For 9 films that contain zirconium, the following table gives the surface energy and mean nearest-neighbour distance. These values come from calculations with rigid-ion Morse, carried out in LAMMPS 22 Jul 2025.

```
crystal         crystal structure   film  surface energy (J/m²)  mean nearest-neighbour distance (Å)
BaSrZr2O6(100)              I-42m  5.9 Å                   1.78                               2.1518
BaCaZr2O6(100)               Imm2  5.8 Å                   1.76                               2.1348
CaZrO3(100)                  Pnma  5.8 Å                   1.99                               2.1025
ZrO2(110)                I4_1/amd  8.5 Å                   2.66                               2.0441
ZrTiO4(001)                  P2/c  7.7 Å                   1.44                               1.9358
ZrGe2O6(11-20)              P-31m  9.8 Å                   2.12                               1.8612
ZrGeO4(010)                P2_1/m  5.6 Å                   2.11                               1.8460
ZrSiO4(100)                 I-4m2  5.6 Å                   1.71                               1.7788
ZrSi3O8(100)                 Cmmm  9.1 Å                   2.02                               1.7445
```

Comparing the mean nearest-neighbour distance with the surface energy across the table, we find no consistent pattern connecting them. Of all the crystals in the table, ZrO2(110) has the highest surface energy, at 2.66 J/m², whereas ZrTiO4(001) has the lowest surface energy, at 1.44 J/m².